The table lists the minimum direct gap, volume per atom and minimum optical phonon frequency of 12 crystals of two elements. I calculated all values with r2SCAN in VASP.

| crystal | minimum direct gap (eV) | volume per atom (Å³) | min. optical phonon at Γ (cm⁻¹) |
|---|---|---|---|
| TeO3 (R-3c) | 2.0 | 11.5 | 228.88 |
| ThO2 (fluorite) | 5.0 | 14.7 | 272.80 |
| SrH2 (fluorite) | 3.3 | 16.8 | 625.14 |
| La2O3 (R-3c) | 4.5 | 17.6 | 111.27 |
| HfS2 (Pca2_1) | 1.8 | 19.6 | 71.25 |
| Si9Ge (I-4) | 1.5 | 20.3 | 158.89 |
| Si5Ge (P-3m1) | 1.4 | 20.5 | 62.61 |
| SiGe5 (Imm2) | 0.9 | 22.3 | 78.05 |
| Rb2O (antifluorite) | 2.5 | 25.7 | 107.97 |
| CdAs2 (Pna2_1) | 1.2 | 27.5 | 41.23 |
| Sn3As4 (P-43m) | 0.8 | 28.1 | 59.01 |
| BaTe2 (I4/mcm) | 1.5 | 39.5 | 15.91 |

Crystals with a larger volume per atom mostly have a lower minimum optical phonon frequency. Against this trend, SrH2 has a minimum optical phonon frequency of 625.14 cm⁻¹, which is higher than the 228.88 cm⁻¹ of TeO3, although its volume per atom of 16.8 Å³ is larger than the 11.5 Å³ of TeO3. Rb2O and HfS2 likewise do not follow the tendency. With 25.7 Å³ against 19.6 Å³, Rb2O has the larger volume per atom, while its minimum optical phonon frequency, 107.97 cm⁻¹, is higher than the 71.25 cm⁻¹ of HfS2. In this set, SrH2 has the highest minimum optical phonon frequency and BaTe2 the lowest minimum optical phonon frequency, with values of 625.14 cm⁻¹ and 15.91 cm⁻¹.